**Crystals of the CdI2 type: formation energy and lattice parameter c**

Below are 10 crystals of the CdI2 type with their formation energy and lattice parameter c. We computed them with r2SCAN, using the unnamed plane-wave code.

```
crystal	formation energy (eV/atom)	c (Å)
NbRe2	-0.07	2.75
NbW2	-0.06	2.77
TaMo2	-0.11	2.80
CuSn2	0.19	5.75
Na2F	-1.85	5.93
Cu2Au	0.06	6.30
LiCu2	0.02	6.43
In2Ni	0.08	6.44
LiAu2	-0.34	6.90
LiAg2	-0.09	6.95
```

The formation energy and the lattice parameter c show no clear relation in this table. The formation energy is highest for CuSn2, with 0.19 eV/atom, and lowest for Na2F, with −1.85 eV/atom. Replacing one element by the next in its group lowers the formation energy each time (LiCu2 0.02 eV/atom, LiAg2 −0.09 eV/atom, LiAu2 −0.34 eV/atom).